The table lists the linear thermal expansion coefficient at 300 K and elastic constant C13 of 10 crystals of space group P-4m2, calculated with PBEsol in VASP.

```
crystal   linear thermal expansion at 300 K (×10⁻⁶/K)  C13 (GPa)
Si2GeSn                                          4.20      47.43
Cd4Se3S                                          3.93      48.53
Si3Ge                                            3.17      57.68
Al3InP4                                          3.31      63.10
Y3GaN4                                           3.43     115.26
Cd4Te3Se                                         5.16      38.10
ZnCd3Te4                                         5.99      37.13
Si7Ge                                            2.87      60.00
InBSb2                                           5.31      47.58
AlIn3Sb4                                         4.87      34.46
```

The linear thermal expansion coefficient at 300 K is usually smaller where the elastic constant C13 is higher. The trend does not hold for Y3GaN4 and Si3Ge, among others: Y3GaN4 has the higher elastic constant C13 of the two (115.26 GPa against 57.68 GPa) but a larger linear thermal expansion coefficient at 300 K (3.43 ×10⁻⁶/K against 3.17 ×10⁻⁶/K). The 3 crystals that contain germanium have a mean linear thermal expansion coefficient at 300 K of 3.41 ×10⁻⁶/K, the others one of 4.57 ×10⁻⁶/K.